**Crystals that contain nickel: density and degree of spin polarisation near the Fermi level**

Listed below are 10 crystals that contain nickel together with their density and degree of spin polarisation near the Fermi level, as calculated in Quantum ESPRESSO 7.5 at the PBEsol level.

| crystal | structure | density (g/cm³) | degree of spin polarisation (%) |
|---|---|---|---|
| CrNiB8 | C2/m | 4.377 | 2.12 |
| CoNiO3 | R-3 | 6.407 | 75.53 |
| NiO | rock salt | 7.224 | 20.41 |
| FeNi | Pmmn | 8.793 | 56.81 |
| FeCoNi2 | R-3m | 9.111 | 65.02 |
| Co2NiAg | R3m | 9.763 | 66.16 |
| Mn2Ni4AuSi | R-3m | 9.973 | 27.20 |
| Ni3Pd | Fm-3m | 10.063 | 67.01 |
| HfCoNiRu | F-43m | 12.050 | 65.92 |
| Fe2CoNi3Pt2 | Pmmm | 12.823 | 43.39 |

Knowing the density of a crystal here tells us little about its degree of spin polarisation near the Fermi level. For the degree of spin polarisation near the Fermi level, the extremes are CoNiO3 (75.53 %) and CrNiB8 (2.12 %), the former being the highest and the latter the lowest.